**Computed defect formation energy and maximum shift of a host atom for point defects in crystals that contain gold**

Below are 16 point defects in crystals that contain gold with their defect formation energy and maximum shift of a host atom, each calculated with r2SCAN using the unnamed code.

<table>
<tr><th>crystal</th><th>crystal structure</th><th>defect</th><th>defect formation energy (eV)</th><th>max. shift of a host atom (Å)</th></tr>
<tr><td>Ca2AgAuSb4</td><td>P-4m2</td><td>Ca-on-Sb antisite (site 1 of 3), cell of 32 atoms</td><td>−0.8</td><td>0.5</td></tr>
<tr><td>In4Au</td><td>I4/mmm</td><td>Au vacancy, cell of 24 atoms</td><td>−0.4</td><td>0.4</td></tr>
<tr><td>InAu7O4</td><td>C2/m</td><td>Au vacancy (site 4 of 4), cell of 35 atoms</td><td>−0.2</td><td>0.1</td></tr>
<tr><td>Au3Pt5</td><td>I4/mmm</td><td>Pt-on-Au antisite (next to 4 Au and 8 Pt), cell of 32 atoms</td><td>−0.1</td><td>0.0</td></tr>
<tr><td>Mg4Ag3Au</td><td>Im-3m</td><td>Mg-on-Ag antisite, cell of 64 atoms</td><td>0.4</td><td>0.2</td></tr>
<tr><td>AgAu7</td><td>Fm-3m</td><td>Au vacancy (next to 2 Ag and 10 Au), cell of 31 atoms</td><td>0.5</td><td>0.1</td></tr>
<tr><td>AuPt</td><td>P4/mmm</td><td>Pt vacancy, cell of 31 atoms</td><td>0.5</td><td>0.1</td></tr>
<tr><td>CaAu2Ge2</td><td>I4/mmm</td><td>H interstitial, cell of 26 atoms</td><td>0.6</td><td>0.6</td></tr>
<tr><td>SrAu5</td><td>P6/mmm</td><td>Au vacancy (8-fold site), cell of 53 atoms</td><td>0.7</td><td>0.1</td></tr>
<tr><td>Sr2Au2AsP</td><td>P-6m2</td><td>Au-on-As antisite, cell of 24 atoms</td><td>1.3</td><td>0.1</td></tr>
<tr><td>RbIn2Au4</td><td>I4/mcm</td><td>In vacancy, cell of 27 atoms</td><td>1.5</td><td>0.1</td></tr>
<tr><td>Y3Au4</td><td>R-3</td><td>Au vacancy (site 3 of 3), cell of 27 atoms</td><td>1.9</td><td>0.3</td></tr>
<tr><td>Zr2Al3Au</td><td>R-3m</td><td>Al vacancy, cell of 47 atoms</td><td>2.8</td><td>0.1</td></tr>
<tr><td>Tl2Au</td><td>I4/mcm</td><td>C interstitial, cell of 25 atoms</td><td>3.6</td><td>0.5</td></tr>
<tr><td>BaAu5</td><td>P6/mmm</td><td>C interstitial, cell of 37 atoms</td><td>3.6</td><td>0.4</td></tr>
<tr><td>ThAl2Au2</td><td>P4/nmm</td><td>Th vacancy, cell of 29 atoms</td><td>4.1</td><td>0.1</td></tr>
</table>

Of all the crystals listed, the Th vacancy in ThAl2Au2 has the highest defect formation energy (4.1 eV) and the Ca-on-Sb antisite in Ca2AgAuSb4 the lowest (−0.8 eV). The maximum shift of a host atom and the defect formation energy do not show any clear connection across these crystals. The 3 crystals that contain silver have a mean defect formation energy of 0.0 eV, and the others one of 1.5 eV. These are neutral defects, and the energies assume that atoms are exchanged with the pure elements.